# Crystals that contain sulfur: elastic constant C33 and elastic constant C12

Each row is one of 9 crystals that contain sulfur. The columns give the elastic constant C33 and elastic constant C12. These are calculated values (SevenNet-l3i5+D3(BJ), SevenNet).

| crystal | structure | C33 (GPa) | C12 (GPa) |
|---|---|---|---|
| HS | P4_12_12 | 19 | 8.8 |
| In4Se3S | P3m1 | 41 | 32.5 |
| Na3LiS4 | P-3m1 | 51 | 27.1 |
| Sb2Te2S | R3m | 54 | 42.0 |
| HfS2 | CdI2 type | 55 | 33.9 |
| MoS2 | R3m | 68 | 84.8 |
| In2CS | R3m | 141 | 59.5 |
| Al2CS | R3m | 183 | 102.6 |
| Ga2CS | R3m | 205 | 90.0 |

Crystals with a higher elastic constant C12 tend to have a higher elastic constant C33 as well. Not all crystals follow it. In4Se3S has a higher elastic constant C12 than Na3LiS4, 32.5 GPa versus 27.1 GPa. Its elastic constant C33, however, is lower: 41 GPa versus 51 GPa. Down one group, with all else fixed: Al2CS 102.6 GPa, Ga2CS 90.0 GPa, In2CS 59.5 GPa. The elastic constant C12 decreases at each step.